Table of band gap and mean nearest-neighbour distance for films that contain cadmium

The table lists band gap and mean nearest-neighbour distance for 12 films that contain cadmium, calculated at the r2SCAN level with VASP 6.6.1.

```json
[
  {"crystal": "CdIr4(10-11)", "crystal structure": "R-3m", "film": "4.7 Å", "band gap (eV)": 0.000, "mean nearest-neighbour distance (Å)": 2.58},
  {"crystal": "CdSb2(100)", "crystal structure": "Pna2_1", "film": "11.3 Å", "band gap (eV)": 1.035, "mean nearest-neighbour distance (Å)": 2.81},
  {"crystal": "Cd5Te4Se(100)", "crystal structure": "I-4m2", "film": "4.5 Å", "band gap (eV)": 2.117, "mean nearest-neighbour distance (Å)": 2.71},
  {"crystal": "Mg3ZnCd2Te6(010)", "crystal structure": "Cm", "film": "20.4 Å", "band gap (eV)": 2.130, "mean nearest-neighbour distance (Å)": 2.73},
  {"crystal": "CdO(110)", "crystal structure": "rock salt", "film": "9.9 Å", "band gap (eV)": 0.000, "mean nearest-neighbour distance (Å)": 2.29},
  {"crystal": "CdSn2As2(11-20)", "crystal structure": "R-3m", "film": "8.1 Å", "band gap (eV)": 0.000, "mean nearest-neighbour distance (Å)": 2.69},
  {"crystal": "CdAg(110)", "crystal structure": "CsCl type", "film": "14.1 Å", "band gap (eV)": 0.000, "mean nearest-neighbour distance (Å)": 2.91},
  {"crystal": "CdSe(110)", "crystal structure": "zinc blende", "film": "6.6 Å", "band gap (eV)": 1.866, "mean nearest-neighbour distance (Å)": 2.61},
  {"crystal": "CdZnS2(11-20)", "crystal structure": "R3m", "film": "11.8 Å", "band gap (eV)": 2.290, "mean nearest-neighbour distance (Å)": 2.35},
  {"crystal": "CaCd2P2(11-20)", "crystal structure": "P-3m1", "film": "8.5 Å", "band gap (eV)": 1.087, "mean nearest-neighbour distance (Å)": 2.66},
  {"crystal": "Cd3Ni(111)", "crystal structure": "Cu3Au type", "film": "4.7 Å", "band gap (eV)": 0.000, "mean nearest-neighbour distance (Å)": 2.70},
  {"crystal": "Cd2HgS3(11-20)", "crystal structure": "P3m1", "film": "4.1 Å", "band gap (eV)": 2.087, "mean nearest-neighbour distance (Å)": 2.47}
]
```

The table gives no sign of a systematic relation between band gap and mean nearest-neighbour distance.